### Band gap and mean nearest-neighbour distance computed for single layers

Listed below are the band gap and mean nearest-neighbour distance of 6 single layers, as calculated using PBEsol and the unnamed code.

| crystal | band gap (eV) | mean nearest-neighbour distance (Å) |
|---|---|---|
| Sb4Te4SeS | 0.83 | 2.8809 |
| Bi2As2Te3Se3 | 0.89 | 2.7938 |
| ScBiTeSe2 | 0.73 | 2.8197 |
| WSO6 | 0.00 | 1.6439 |
| NiCuO4 | 0.00 | 1.8519 |
| MgCdI4 | 2.31 | 2.9251 |

Crystals with a larger mean nearest-neighbour distance tend to have a larger band gap as well. An exception is Sb4Te4SeS: its mean nearest-neighbour distance (2.8809 Å) is larger than that of Bi2As2Te3Se3 (2.7938 Å), yet its band gap (0.83 eV) is smaller than that of Bi2As2Te3Se3 (0.89 eV). Although Sb4Te4SeS and MgCdI4 have nearly the same mean nearest-neighbour distance (2.8809 Å and 2.9251 Å), their band gap differs markedly (0.83 eV and 2.31 eV).